Listed are 20 crystals that contain aluminium. For each, maximum zone-centre phonon frequency without LO shift and volume per atom were calculated with PET-MAD-S 1.6+D3(BJ), using UPET.

```
crystal             max. phonon at Γ, no LO shift (cm⁻¹)  volume per atom (Å³)
Al2Ga2InSb5 (Cm)                                     322                29.782
ZnAl2P2I2 (Fmm2)                                     462                26.919
AlIn7S8 (Cm)                                         401                25.689
Al8Te2Se3S3 (P3m1)                                   454                25.126
Al3GaSbAs3 (R3m)                                     382                24.099
Al2SeS (R3m)                                         454                23.272
AlGa2In3P6 (Cm)                                      425                22.647
Al3Ga2As5 (R3m)                                      392                22.524
Al8As5P3 (R3m)                                       466                21.679
Al4GaP5 (Imm2)                                       459                20.181
AlB7P8 (Pmm2)                                       1044                16.942
Y2Sc3Al2N7 (Imm2)                                    743                11.387
Ga3AlN4 (P-43m)                                      716                11.034
GaAlN2 (P-4m2)                                       704                10.805
Y3Al5N8 (Cmm2)                                       745                10.689
ScAlInN3 (Imm2)                                      640                10.623
YAl2GaN4 (Pmm2)                                      736                10.255
ScAlN2 (P4/mmm)                                      664                 9.833
Al2O3 (R3m)                                          875                 8.981
AlN (rock salt)                                      466                 8.124
```

A larger volume per atom mostly goes with a lower maximum zone-centre phonon frequency without LO shift. The tendency does not hold for AlB7P8 compared with AlN. Although AlB7P8 has the larger volume per atom (16.942 Å³, against 8.124 Å³ for AlN), its maximum zone-centre phonon frequency without LO shift of 1044 cm⁻¹ is higher than the 466 cm⁻¹ of AlN.